**Density of states near the Fermi level, mean nearest-neighbour distance, surface energy and work function of films that contain germanium: calculated values**

Using GPAW at the PBE level, the density of states near the Fermi level, mean nearest-neighbour distance, surface energy and work function were worked out for 10 films that contain germanium, as the table shows.

| crystal | crystal structure | film | DOS within 0.2 eV of the Fermi level (states/eV per atom) | mean nearest-neighbour distance (Å) | surface energy (J/m²) | work function (eV) |
|---|---|---|---|---|---|---|
| Co2SiGe(100) | C2/m | 5.8 Å | 0.790 | 2.3257 | 1.7 | 4.431 |
| PdIrGe(100) | P4/nmm | 5.8 Å | 0.788 | 2.4825 | 1.4 | 4.860 |
| MoSiGe(001) | Cmcm | 4.6 Å | 0.760 | 2.5463 | 1.8 | 4.290 |
| MoGe2(010) | Pnma | 3.5 Å | 0.696 | 2.5400 | 1.6 | 4.438 |
| TaWSi2Ge2(100) | C2/m | 8.2 Å | 0.685 | 2.6129 | 1.7 | 4.318 |
| FeGe(10-10) | P6/mmm | 10.0 Å | 0.635 | 2.4369 | 1.4 | 4.386 |
| W3Si5Ge(010) | Imm2 | 4.9 Å | 0.519 | 2.4916 | 2.6 | 4.873 |
| TiTaSi2Ge2(100) | C2 | 4.3 Å | 0.429 | 2.6034 | 1.3 | 4.351 |
| Si2GeC(11-20) | R3m | 5.2 Å | 0.323 | 2.0068 | 0.6 | 4.801 |
| NaAlGe(100) | P4/nmm | 10.5 Å | 0.183 | 2.7730 | 0.5 | 3.501 |

Where the work function was larger, the mean nearest-neighbour distance was usually smaller. Not every pair followed this tendency. W3Si5Ge(010) had the larger work function (4.873 eV against 4.431 eV for Co2SiGe(100)), yet its mean nearest-neighbour distance was larger: 2.4916 Å against 2.3257 Å. No crystal in the table exceeded the work function of W3Si5Ge(010), which came to 4.873 eV, and none fell below the 3.501 eV of NaAlGe(100).